# Computed minimum direct gap and surface energy for films that contain nitrogen

Using VASP at the PBEsol level, I obtained the minimum direct gap and surface energy for 10 films that contain nitrogen, as tabulated below.

| crystal | crystal structure | film | minimum direct gap (eV) | surface energy (J/m²) |
|---|---|---|---|---|
| GaInSbN(11-20) | P3m1 | 7.7 Å | 0.4 | 0.225 |
| Ba3GaN3(0001) | P6_3/m | 8.5 Å | 0.7 | 0.435 |
| Ca2ZnN2(100) | I4/mmm | 3.6 Å | 0.5 | 0.947 |
| ScAlInN3(010) | Imm2 | 8.9 Å | 1.6 | 1.006 |
| Sc3AlInN5(010) | Cm | 8.9 Å | 1.5 | 1.125 |
| ScAlN2(010) | Pmmn | 8.7 Å | 1.0 | 1.170 |
| TaNO(100) | P2_1/c | 4.9 Å | 1.2 | 1.252 |
| MgSiN2(11-20) | P3m1 | 4.6 Å | 1.6 | 1.377 |
| GaAlN2(010) | Cm | 4.7 Å | 1.6 | 2.235 |
| AlN(110) | zinc blende | 7.7 Å | 2.6 | 2.448 |

In terms of surface energy, AlN(110) (2.448 J/m²) and GaInSbN(11-20) (0.225 J/m²) mark the two ends of the set. I observe a tendency for the minimum direct gap to increase along with the surface energy, with some exceptions.

Compare TaNO(100) and ScAlInN3(010). The surface energy of TaNO(100) is higher (1.252 J/m² against 1.006 J/m²), but its minimum direct gap is smaller (1.2 eV against 1.6 eV), contrary to the tendency. I find a mean surface energy of 1.597 J/m² for the 5 crystals that contain aluminium, and of 0.847 J/m² for all others.